Calculated minimum direct gaps of crystals of two elements

For 11 crystals of two elements, the minimum direct gaps come from calculations with PBE in GPAW. The table collects them. All structures come from an earlier relaxation with PBEsol. Unlike the other columns, the mean atomic mass was not calculated. It is taken from the formula.

| crystal | structure | mean atomic mass (u) | minimum direct gap (eV) |
|---|---|---|---|
| Sn3N4 | I-43d | 59 | 0.35 |
| CuBr | P6_3/mmc | 72 | 0.35 |
| Sn2S3 | Pnma | 67 | 0.51 |
| In2Se3 | P6_1 | 93 | 1.09 |
| SiSe2 | C2 | 62 | 1.62 |
| ZnS | wurtzite | 49 | 2.29 |
| SiS2 | C2 | 31 | 2.40 |
| Na2S | antifluorite | 26 | 2.61 |
| TeO2 | P4_12_12 | 53 | 2.85 |
| GeO2 | P6_222 | 35 | 3.33 |
| ZrO2 | Pbcn | 41 | 4.39 |

The 3 crystals that contain oxygen have a mean minimum direct gap of 3.52 eV. The others have a mean of 1.40 eV. The minimum direct gap and the mean atomic mass tend to move in opposite directions. A larger minimum direct gap usually comes with a lower mean atomic mass. ZrO2 and Na2S go against this. ZrO2 has a larger minimum direct gap (4.39 eV against 2.61 eV), yet its mean atomic mass is higher (41 u against 26 u). In2Se3 and Sn3N4 form one more exception. The minimum direct gap is larger for In2Se3 (1.09 eV) than for Sn3N4 (0.35 eV). The mean atomic mass, however, is higher for In2Se3. It is 93 u, compared with 59 u for Sn3N4.